Listed are 10 films that contain sulfur with their surface energy and mean nearest-neighbour distance, each calculated with PET-OMat-S in UPET.

```
crystal          crystal structure    film  surface energy (J/m²)  mean nearest-neighbour distance (Å)
Pb5Se4S(110)                I4/mmm   9.1 Å                    0.2                                2.993
Pb6SeS5(10-10)               P-3m1   3.6 Å                    0.4                                2.667
InAgS2(11-20)                 R-3m   5.7 Å                    0.6                                2.553
Cd5Se2S3(11-20)                R3m   4.3 Å                    0.2                                2.522
ZnCd2S3(100)                    C2  12.0 Å                    0.4                                2.409
ZnHgS2(11-20)                  R3m   6.0 Å                    0.3                                2.351
La2SO2(11-20)                P-3m1   4.0 Å                    0.7                                2.347
LiGaSeS(100)                Pmn2_1   5.8 Å                    0.3                                2.335
ZnS(110)               zinc blende   5.7 Å                    0.5                                2.299
GaInS3(010)                     Cm   7.7 Å                    0.2                                2.285
```

No crystal in the table exceeds the mean nearest-neighbour distance of Pb5Se4S(110) (2.993 Å), and none falls below that of GaInS3(010) (2.285 Å). The values of mean nearest-neighbour distance and surface energy in the table appear unrelated. The mean nearest-neighbour distance hardly separates ZnHgS2(11-20) from La2SO2(11-20), at 2.351 Å and 2.347 Å, while the surface energy does, at 0.3 J/m² and 0.7 J/m².